Calculated formation energies of crystals that contain hafnium

This brief covers 10 crystals that contain hafnium. Their formation energies, as listed in the table, were calculated with r2SCAN in GPAW. Unlike the other columns, the mean atomic mass is determined by the formula alone.

```
crystal      structure  mean atomic mass (u)  formation energy (eV/atom)
Hf2Ge           I4/mcm                 143.2                      −0.722
Hf3TiAl2C2       P-3m1                  82.7                      −0.780
HfNb7C2N6         Pmm2                  58.6                      −1.106
Zr3HfNbC3N2       Imm2                  60.9                      −1.373
Hf2CN             P2/m                  95.7                      −1.586
HfTiVN3          P-3m1                  53.2                      −1.600
HfGeO4            P321                  52.5                      −2.498
ZrHf4GeO12        I222                  59.4                      −3.097
HfTiNb2O8           Pm                  45.0                      −3.120
ZrHf2NbO8         Cmmm                  55.8                      −3.444
```

As a rule, though not without exception, the crystals with a higher mean atomic mass also show a higher formation energy. The tendency does not hold for Hf2CN and HfNb7C2N6. Although Hf2CN has a higher mean atomic mass (95.7 u, against 58.6 u for HfNb7C2N6), its formation energy of −1.586 eV/atom is lower than the −1.106 eV/atom of HfNb7C2N6. A further exception concerns ZrHf4GeO12 and HfTiVN3. ZrHf4GeO12 has the higher mean atomic mass (59.4 u against 53.2 u), yet its formation energy (−3.097 eV/atom) is lower than that of HfTiVN3 (−1.600 eV/atom). Averaged over the 4 crystals that contain oxygen, the formation energy is −3.040 eV/atom. For the remaining crystals the mean is −1.195 eV/atom.